Table of electron affinity, ionisation energy and minimum direct gap, calculated with r2SCAN in VASP, covering 11 films with (001) faces. Structures were relaxed beforehand with PBEsol.

| crystal | crystal structure | film | electron affinity (eV) | ionisation energy (eV) | minimum direct gap (eV) |
|---|---|---|---|---|---|
| KSbF6(001) | Fm-3m | 9.0 Å | 3.987 | 10.27 | 6.286 |
| CO2(001) | P4_12_12 | 5.6 Å | 3.495 | 9.50 | 6.128 |
| NbGaO4(001) | C2/m | 12.6 Å | 3.441 | 7.21 | 3.990 |
| CaMgO4(001) | P2_1/c | 10.3 Å | 1.119 | 4.80 | 3.810 |
| HfTiO4(001) | C2/m | 12.9 Å | 3.430 | 7.02 | 3.673 |
| AgCl(001) | rock salt | 21.8 Å | 4.011 | 5.48 | 2.765 |
| ZrTiO4(001) | P2/c | 12.7 Å | 3.699 | 6.34 | 2.644 |
| AlNO4(001) | P2_1 | 7.9 Å | 6.489 | 8.59 | 2.102 |
| Si(001) | diamond | 6.8 Å, H-capped | 3.559 | 5.46 | 1.898 |
| PbTe(001) | rock salt | 9.6 Å | 3.571 | 4.60 | 1.026 |
| RuSe2(001) | Pa-3 | 8.9 Å | 4.308 | 5.08 | 0.780 |

Where the minimum direct gap is larger, the ionisation energy tends to be higher as well. The trend fails for CaMgO4(001) and AlNO4(001). Although the minimum direct gap of CaMgO4(001) is larger (3.810 eV, against 2.102 eV), its ionisation energy is lower, at 4.80 eV against 8.59 eV. Of all entries, KSbF6(001) shows the largest minimum direct gap (6.286 eV) and RuSe2(001) the smallest (0.780 eV).